Computed electron affinity, mean nearest-neighbour distance and band gap for films with (110) faces that contain sulfur

For 10 films with (110) faces that contain sulfur, the electron affinity, mean nearest-neighbour distance and band gap were calculated with PBEsol using VASP 6.6.1 and are given below.

```json
[
  {"crystal": "ZrSiSO3(110)", "crystal structure": "–", "film": "9 Å, S at the surface", "electron affinity (eV)": 4.4, "mean nearest-neighbour distance (Å)": 1.8007, "band gap (eV)": 2.075},
  {"crystal": "ZnS(110)", "crystal structure": "zinc blende", "film": "5.7 Å", "electron affinity (eV)": 3.7, "mean nearest-neighbour distance (Å)": 2.2679, "band gap (eV)": 2.295},
  {"crystal": "Cd5S3O2(110)", "crystal structure": "–", "film": "10 Å, O at the surface", "electron affinity (eV)": 4.7, "mean nearest-neighbour distance (Å)": 2.3183, "band gap (eV)": 0.720},
  {"crystal": "MgS(110)", "crystal structure": "rock salt", "film": "3.7 Å", "electron affinity (eV)": 3.3, "mean nearest-neighbour distance (Å)": 2.3832, "band gap (eV)": 2.101},
  {"crystal": "Li2S(110)", "crystal structure": "antifluorite", "film": "8.0 Å", "electron affinity (eV)": 1.8, "mean nearest-neighbour distance (Å)": 2.3887, "band gap (eV)": 3.572},
  {"crystal": "ZrSnS4(110)", "crystal structure": "–", "film": "8 Å, S at the surface", "electron affinity (eV)": 5.3, "mean nearest-neighbour distance (Å)": 2.4422, "band gap (eV)": 0.893},
  {"crystal": "HgS(110)", "crystal structure": "zinc blende", "film": "6.2 Å", "electron affinity (eV)": 4.7, "mean nearest-neighbour distance (Å)": 2.4902, "band gap (eV)": 0.855},
  {"crystal": "Sb2AsS2(110)", "crystal structure": "C2/m", "film": "11.0 Å", "electron affinity (eV)": 4.8, "mean nearest-neighbour distance (Å)": 2.4950, "band gap (eV)": 0.274},
  {"crystal": "Ba2S3(110)", "crystal structure": "I4_1md", "film": "4.2 Å", "electron affinity (eV)": 2.5, "mean nearest-neighbour distance (Å)": 2.5908, "band gap (eV)": 1.716},
  {"crystal": "SrS(110)", "crystal structure": "–", "film": "8 Å, Sr at the surface", "electron affinity (eV)": 1.9, "mean nearest-neighbour distance (Å)": 2.8638, "band gap (eV)": 2.267}
]
```

- A larger band gap mostly goes with a smaller electron affinity.
- ZnS(110) departs from this trend: its band gap of 2.295 eV exceeds the 1.716 eV of Ba2S3(110), yet its electron affinity of 3.7 eV is larger than the 2.5 eV of Ba2S3(110).
- Although ZnS(110) and SrS(110) share almost the same band gap (2.295 eV, 2.267 eV), their electron affinities differ clearly, at 3.7 eV and 1.9 eV.
- The largest band gap belongs to Li2S(110) (3.572 eV), the smallest to Sb2AsS2(110) (0.274 eV).